### Crystals of space group Pm, mean nearest-neighbour distance and density

Table of mean nearest-neighbour distance and density, calculated with WC in SIESTA, covering 8 crystals of space group Pm.

| crystal | mean nearest-neighbour distance (Å) | density (g/cm³) |
|---|---|---|
| HfWO5 | 1.897 | 7.7 |
| ScZn2Al2InO8 | 1.944 | 5.1 |
| Pd4Si3Ge | 2.464 | 8.0 |
| Ti2TaNbSi8 | 2.506 | 5.7 |
| HfTi3Si3Ge | 2.523 | 6.4 |
| Si7Sn9 | 2.543 | 4.7 |
| AlInSbAs | 2.588 | 4.8 |
| K4Na4AsPCl2 | 2.995 | 2.1 |

Range of density: from 2.1 g/cm³ for K4Na4AsPCl2 up to 8.0 g/cm³ for Pd4Si3Ge. Where the density is higher, the mean nearest-neighbour distance tends to be smaller. HfTi3Si3Ge goes against this: its density is higher than that of ScZn2Al2InO8 (6.4 g/cm³ against 5.1 g/cm³), yet its mean nearest-neighbour distance of 2.523 Å is larger than the 1.944 Å of ScZn2Al2InO8.